Results for point defects in crystals that contain gold, change in volume per atom, density of states near the Fermi level and distance to the site's neighbours

With r2SCAN in VASP, the change in volume per atom, density of states near the Fermi level and distance to the site's neighbours were calculated for 12 point defects in crystals that contain gold. The results are listed in the table.

```
crystal,crystal structure,defect,change in volume (%),DOS within 0.4 eV of the Fermi level (states/eV per atom),mean distance to neighbours (Å)
AgAuPd4Sn4,Pm,12.5% Sb,0.50,0.30,2.92
In3Au2Sn,R-3m,25% Cd,3.31,0.34,2.98
Be4CdAu3,R3,12.5% Zn,3.52,0.20,2.84
Ga2Au,antifluorite,"Hg-doped, cell of 24 atoms",2.08,0.29,2.78
InAuO2,R-3m,25% N,-0.03,0.46,2.14
Cu5AuSn6,P-3m1,5.56% Sb,0.07,0.31,2.77
Ti3Au,Pm-3n,25% Ni,-2.29,1.07,2.78
Cu3Au,Cu3Au type,"Ag-doped, cell of 32 atoms",1.44,0.28,2.71
Cs4Au7Sn2,R-3m,"In-doped, cell of 26 atoms",0.31,0.24,2.75
AuSn,NiAs type,25% Y,1.88,0.41,2.92
Nb3Au2,I4/mmm,"Mo-doped, cell of 25 atoms",-0.64,0.60,3.01
AuSb2,Pa-3,"Si-doped, cell of 24 atoms",-2.07,0.39,2.60
```

At the top of the range in density of states near the Fermi level stands Ti3Au with 25% Ni, with 1.07 states/eV per atom. At the bottom stands Be4CdAu3 with 12.5% Zn, with 0.20 states/eV per atom. When the crystals are compared, a higher density of states near the Fermi level is usually matched by a smaller change in volume per atom. Against this tendency, the change in volume per atom of In3Au2Sn with 25% Cd (3.31 %) is larger than that of In-doped Cs4Au7Sn2 (0.31 %), although In3Au2Sn with 25% Cd has a higher density of states near the Fermi level (0.34 states/eV per atom against 0.24 states/eV per atom).